# Crystals that contain nitrogen compared by volume per atom, formation energy and minimum optical phonon frequency

Values: volume per atom, formation energy and minimum optical phonon frequency of 14 crystals that contain nitrogen, obtained from PBEsol calculations run in VASP.

```
crystal	volume per atom (Å³)	formation energy (eV/atom)	min. optical phonon at Γ (cm⁻¹)
AlAsN2 (P3m1)	13.7	-0.274	99.77
Cu3N (ReO3 type)	13.4	0.254	90.30
MgTiN2 (I-42d)	12.4	-1.338	261.65
Mg4TiN4 (P-43m)	12.3	-0.684	198.98
Al2Ga3InN6 (P-4m2)	11.7	-0.782	93.21
Zr3NbN4 (Cmmm)	11.5	-1.782	138.47
Sc2GaInN4 (C2/m)	11.1	-0.998	114.02
MgSiN2 (P3m1)	10.9	-0.961	202.20
Cr3AlN (Pm-3m)	10.8	-0.395	145.86
Sc2Ga3InN6 (P-3m1)	10.5	-0.732	70.86
InBN2 (R3m)	10.4	0.029	159.45
ZrVCN (R3m)	10.4	-1.090	168.04
LiMgN (half-Heusler)	10.2	-0.731	445.86
Ca2H3NO6 (P-62m)	9.5	-1.674	12.11
```

The volume per atom does not follow the minimum optical phonon frequency in any clear way here. The 4 crystals that contain magnesium have a mean minimum optical phonon frequency of 277.17 cm⁻¹, the others one of 109.21 cm⁻¹.

These calculations do not show whether all of these crystals can be made. Some exist only on paper.